This table records the calculated formation energy and Drude plasma energy for 7 crystals that contain iron. All calculations were done with PBE in GPAW 26.7.0.

```
crystal             formation energy (eV/atom)  Drude plasma energy (eV)
LaFe2P2 (I4/mmm)                        -0.981                      3.89
LaFe2Si2 (I4/mmm)                       -0.597                      3.31
LaFe2Ge2 (I4/mmm)                       -0.440                      3.13
TiFe (CsCl type)                        -0.421                      3.55
VFe (CsCl type)                         -0.135                      5.33
FePd (P4/mmm)                           -0.059                      6.40
Fe3Pd (Cu3Au type)                       0.066                      6.17
```

The highest Drude plasma energy in the table was found for FePd (6.40 eV), the lowest Drude plasma energy for LaFe2Ge2 (3.13 eV). Crystals with a higher Drude plasma energy mostly had a higher formation energy as well. The tendency did not hold for LaFe2P2 and LaFe2Ge2. Although the Drude plasma energy of LaFe2P2 was higher (3.89 eV, compared with 3.13 eV), its formation energy came out lower (-0.981 eV/atom, compared with -0.440 eV/atom). A mean Drude plasma energy of 3.44 eV was found for the 3 crystals that contain lanthanum, and one of 5.36 eV for all others.